The table lists elastic constant C33 and density for 15 crystals of space group P4/mmm, all calculated with MACE-MPA-0 in MACE 0.3.16.

```
crystal    C33 (GPa)  density (g/cm³)
Rb6BiAs         13.9            3.896
YCd4SbS4        72.0            5.088
Mg2ZnCuO4      262.4            5.129
Al4CuIr        257.6            6.014
Ba2ZrTaO6      278.9            7.226
LaIn2Sn         67.6            7.344
Ba2TaRuO6      198.7            7.732
RbLaPb2O6      208.2            7.750
Cr2FeSnC       329.7            7.996
ScPb2AsO6      243.2            8.004
Fe4Co3Rh       292.8            8.548
ZrHfC2         544.1            9.457
FeCo2Pt        304.1           12.123
Al6RhIr5       357.1           12.464
FeCoIr6        530.1           18.998
```

The density ranged from 3.896 g/cm³ for Rb6BiAs to 18.998 g/cm³ for FeCoIr6. On the whole, a higher density went with a higher elastic constant C33 in this table. Against this tendency, Ba2TaRuO6 had a higher density than Mg2ZnCuO4 (7.732 g/cm³ and 5.129 g/cm³) but a lower elastic constant C33 (198.7 GPa and 262.4 GPa). Likewise, RbLaPb2O6 had a higher density than Ba2ZrTaO6 (7.750 g/cm³ against 7.226 g/cm³), while the elastic constant C33 of RbLaPb2O6 (208.2 GPa) was lower than that of Ba2ZrTaO6 (278.9 GPa). Averaged over the 3 crystals that contain cobalt, the density was 13.223 g/cm³. For the rest it was 7.342 g/cm³.